**Calculated maximum gap near the Fermi level, substitution energy and change in volume per atom for point defects in crystals that contain indium**

The table covers 11 point defects in crystals that contain indium. For each one it lists the maximum gap near the Fermi level, substitution energy and change in volume per atom, as calculated in the unnamed code with PBEsol.

| crystal | crystal structure | defect | max. gap near the Fermi level (eV) | substitution energy (eV) | change in volume (%) |
|---|---|---|---|---|---|
| GaInO3 | P6_3/mmc | Al-doped, cell of 40 atoms | 1.601 | −2.88 | −2.232 |
| CuInS2 | I-42d | Hf-doped, cell of 32 atoms | 0.227 | −0.88 | 0.367 |
| InAg2BSe4 | I-4 | Ga-doped, cell of 32 atoms | 0.533 | −0.16 | −1.529 |
| In2O3 | R-3c | Ge-doped, cell of 40 atoms | 0.944 | 0.51 | −0.864 |
| AlGa2In3P6 | C2 | Hg-doped, cell of 36 atoms | 1.044 | 1.35 | −0.283 |
| BaInBO3F2 | P-62c | Si-doped, cell of 48 atoms | 3.083 | 1.37 | 2.533 |
| CsRbIn2Te4 | C2 | P-doped, cell of 32 atoms | 1.167 | 1.90 | −1.802 |
| AlGaIn2N4 | P2_1 | Zn-doped, cell of 32 atoms | 0.850 | 2.34 | 0.277 |
| Y3Sc2InN6 | P3m1 | Sr-doped, cell of 36 atoms | 0.562 | 3.47 | 1.210 |
| InAlN2 | Cm | C-doped, cell of 32 atoms | 0.713 | 3.74 | 0.759 |
| AlGa2InO6 | R3 | Cd-doped, cell of 40 atoms | 2.036 | 7.10 | 2.610 |

Of all the crystals listed, Cd-doped AlGa2InO6 has the largest change in volume per atom (2.610 %) and Al-doped GaInO3 the smallest (−2.232 %). As a rule, the crystals with a larger change in volume per atom also have a higher substitution energy, though the rule is not strict. A counterexample is Hf-doped CuInS2, which has a larger change in volume per atom than P-doped CsRbIn2Te4 (0.367 % against −1.802 %) and still a substitution energy that is lower (−0.88 eV against 1.90 eV). All defects here are neutral. Their energies refer to atoms exchanged with the pure elements.